Calculated densities of states near the Fermi level for crystals that contain magnesium

The table lists the densities of states near the Fermi level of 7 crystals that contain magnesium, calculated with PBEsol in FLEUR. All structures had previously been relaxed with PBE. The mean atomic mass is not a calculated result but follows directly from the formula.

| crystal | structure | mean atomic mass (u) | DOS within 0.2 eV of the Fermi level (states/eV per atom) |
|---|---|---|---|
| Mg6CdSn | P4/mmm | 47 | 0.429 |
| MgGa2As2 | R-3m | 63 | 0.096 |
| Mg6ZnSn | P4/mmm | 41 | 0.418 |
| LiMg | WC type | 16 | 0.477 |
| Mg6HgSn | P4/mmm | 58 | 0.420 |
| MgZn2 | cubic Laves | 52 | 0.246 |
| MgCu3O4 | P-43m | 35 | 1.131 |

The density of states near the Fermi level mostly decreases as the mean atomic mass increases, with some exceptions. The tendency does not hold for Mg6CdSn and Mg6ZnSn. Although Mg6CdSn has a higher mean atomic mass (47 u against 41 u), its density of states near the Fermi level is higher (0.429 states/eV per atom against 0.418 states/eV per atom). Replacing one element down its group gives no steady trend in the density of states near the Fermi level: Mg6ZnSn 0.418 states/eV per atom, Mg6CdSn 0.429 states/eV per atom, Mg6HgSn 0.420 states/eV per atom. The largest and smallest values of density of states near the Fermi level are found for MgCu3O4 (1.131 states/eV per atom) and MgGa2As2 (0.096 states/eV per atom) respectively.